# Point defects in crystals that contain sulfur and their calculated maximum gap near the Fermi level, maximum shift of a host atom and outward shift of the neighbours

For 9 point defects in crystals that contain sulfur, we calculated the maximum gap near the Fermi level, maximum shift of a host atom and outward shift of the neighbours with PBE+D3(BJ), using VASP. The results are collected in the table below.

```
crystal     crystal structure                                                                        defect  max. gap near the Fermi level (eV)  max. shift of a host atom (Å)  mean outward shift of neighbours (Å)
ZrHf2Se3S3               P3m1                             Zr-on-Hf antisite (site 1 of 2), cell of 36 atoms                                0.43                          0.026                                  0.02
WMoS4                   P-3m1                                     S vacancy (site 1 of 4), cell of 47 atoms                                0.45                          0.052                                 -0.05
Al2SeS                    R3m                                            Se-on-S antisite, cell of 28 atoms                                1.23                          0.065                                  0.06
W2Mo2Se5S3               P3m1                                     S vacancy (site 3 of 3), cell of 35 atoms                                0.29                          0.090                                  0.01
WSeS                    P-6m2                                    Se vacancy (site 2 of 2), cell of 35 atoms                                0.29                          0.091                                 -0.08
TiSnS4                  P-3m1  S-on-Sn antisite, −1.2% biaxial strain in the (0001) plane, cell of 24 atoms                                0.23                          0.108                                 -0.11
Ga3InSeS3                P3m1                             In-on-Ga antisite (site 1 of 3), cell of 32 atoms                                1.11                          0.250                                  0.13
As2S3                    C2/m                                    As vacancy (6-fold site), cell of 29 atoms                                0.99                          0.430                                  0.00
InS                       R3m                                    In vacancy (site 1 of 2), cell of 27 atoms                                0.65                          1.577                                  0.28
```

The values of the maximum gap near the Fermi level span a range between the S-on-Sn antisite in TiSnS4, at 0.23 eV, and the Se-on-S antisite in Al2SeS, at 1.23 eV. Crystals with a larger maximum gap near the Fermi level tend to have a larger outward shift of the neighbours as well, although the trend is not strict. Compared with the S vacancy in W2Mo2Se5S3, the S vacancy in WMoS4 has a larger maximum gap near the Fermi level (0.45 eV versus 0.29 eV) but an outward shift of the neighbours that is smaller (-0.05 Å versus 0.01 Å), contrary to the general tendency. The Se-on-S antisite in Al2SeS and the In vacancy in InS also depart from the trend. Although the Se-on-S antisite in Al2SeS has the larger maximum gap near the Fermi level of the two, 1.23 eV compared with 0.65 eV, its outward shift of the neighbours is smaller, 0.06 Å against 0.28 Å. Averaged over the 3 crystals that contain tungsten, the maximum gap near the Fermi level is 0.34 eV. For the remaining crystals, the average is 0.77 eV.